### Table of minimum optical phonon frequency, volume per atom and density of states near the Fermi level for crystals that contain bismuth

Here are 15 crystals that contain bismuth with their minimum optical phonon frequency, volume per atom and density of states near the Fermi level. The values come from r2SCAN calculations run in VASP. Mean atomic mass is listed for reference. It follows from the formula.

```
crystal,structure,min. optical phonon at Γ (cm⁻¹),volume per atom (Å³),mean atomic mass (u),DOS within 0.2 eV of the Fermi level (states/eV per atom)
In4BiSb3,I4mm,32.8,30.46,129,0.3
Al4Bi2SbP,P3m1,32.2,28.46,85,0.0
TiBi,NiAs type,101.1,23.87,128,0.9
GaInBi2,P3m1,20.5,35.42,151,0.1
PdBi,NiAs type,88.0,22.66,158,0.4
MgNiBi,half-Heusler,154.7,19.91,97,0.5
NbSiBi,P4/nmm,81.7,19.57,110,0.3
TlBi2,P6/mmm,32.4,32.19,207,0.5
Mg2Bi,antifluorite,145.6,29.46,86,0.7
CuAgPdBi,F-43m,77.6,18.01,122,0.3
Ga4BiAs3,Pmm2,46.4,24.83,89,0.0
CaAuBi,half-Heusler,83.9,27.55,149,0.1
NiBi,NiAs type,93.0,19.28,134,0.6
AlInBiAs,P3m1,32.0,30.01,106,0.1
Ca6PbBiN2,Fm-3m,72.3,23.54,68,0.4
```

Minimum optical phonon frequency and density of states near the Fermi level tend to move together here. The crystals with a higher minimum optical phonon frequency mostly show a higher density of states near the Fermi level. Compare CaAuBi and TlBi2: CaAuBi has a minimum optical phonon frequency of 83.9 cm⁻¹ and TlBi2 one of 32.4 cm⁻¹, so CaAuBi has the higher minimum optical phonon frequency. Its density of states near the Fermi level is lower, though: 0.1 states/eV per atom for CaAuBi, 0.5 states/eV per atom for TlBi2.

The 3 crystals that contain indium have a mean minimum optical phonon frequency of 28.4 cm⁻¹, the others one of 84.1 cm⁻¹. The minimum optical phonon frequency runs from 20.5 cm⁻¹ for GaInBi2 up to 154.7 cm⁻¹ for MgNiBi.